Covered here: 7 point defects in crystals that contain tantalum, each with its change in volume per atom, distance to the site's neighbours and maximum gap near the Fermi level as calculated by PBEsol in the unnamed plane-wave code.

| crystal | crystal structure | defect | change in volume (%) | mean distance to neighbours (Å) | max. gap near the Fermi level (eV) |
|---|---|---|---|---|---|
| Ca2Ta2O7 | Fd-3m | Se-doped, cell of 44 atoms | 3.417 | 2.424 | 1.74 |
| Ba3SrTa2O9 | P6_3/m | Se-doped, cell of 30 atoms | 2.810 | 2.780 | 2.15 |
| Ta3N5 | Cmcm | 16.7% Sn | 2.360 | 2.174 | 1.43 |
| KTaO3 | cubic perovskite | 4.17% N | 0.568 | 2.014 | 1.40 |
| LaTaO4 | Cmc2_1 | Nb-doped, cell of 24 atoms | -0.102 | 1.986 | 3.24 |
| Ta3NbN4O4 | Cm | Mo-doped, cell of 48 atoms | -0.280 | 2.018 | 1.44 |
| Ta2O5 | Pmmn | 12.5% Pt | -0.836 | 1.955 | 1.16 |

Across the table, distance to the site's neighbours mostly increases along with change in volume per atom, so a larger change in volume per atom tends to mean a larger distance to the site's neighbours. Consider Se-doped Ca2Ta2O7 and Se-doped Ba3SrTa2O9. Although the change in volume per atom of Se-doped Ca2Ta2O7 is larger (3.417 % against 2.810 %), its distance to the site's neighbours is smaller: 2.424 Å against 2.780 Å. Se-doped Ba3SrTa2O9 has the largest distance to the site's neighbours in the table, at 2.780 Å, and Ta2O5 with 12.5% Pt the smallest, at 1.955 Å.